**Point defects in crystals that contain gallium, calculated maximum gap near the Fermi level and maximum atomic spin moment**

Each row gives maximum gap near the Fermi level and maximum atomic spin moment for one of 8 point defects in crystals that contain gallium. The numbers were calculated with r2SCAN, using VASP 6.6.1.

| crystal | crystal structure | defect | max. gap near the Fermi level (eV) | max. spin moment of an atom (μB) |
|---|---|---|---|---|
| Ga2NiS4 | – | Ni vacancy, sheet, cell of 27 atoms | 0.47 | 1.100 |
| GaP | zinc blende | Se-doped, cell of 32 atoms | 0.49 | 0.253 |
| Al3GaO6 | Cm | Cd-doped, cell of 40 atoms | 4.08 | 0.371 |
| LaGaO3 | R-3c | 4.17% P | 1.94 | 0.305 |
| ZnGa2S4 | I-4 | Ga vacancy (site 2 of 2), cell of 34 atoms | 2.33 | 0.391 |
| GaCuW2O8 | P2 | 3.12% N | 0.73 | 0.305 |
| GaN | wurtzite | Fe-doped, cell of 48 atoms | 1.89 | 3.899 |
| GaInN2 | Cm | C-doped, cell of 36 atoms | 0.44 | 0.308 |

Fe-doped GaN has the largest maximum atomic spin moment here (3.899 μB). Se-doped GaP has the smallest (0.253 μB). The table shows no clear link between maximum gap near the Fermi level and maximum atomic spin moment.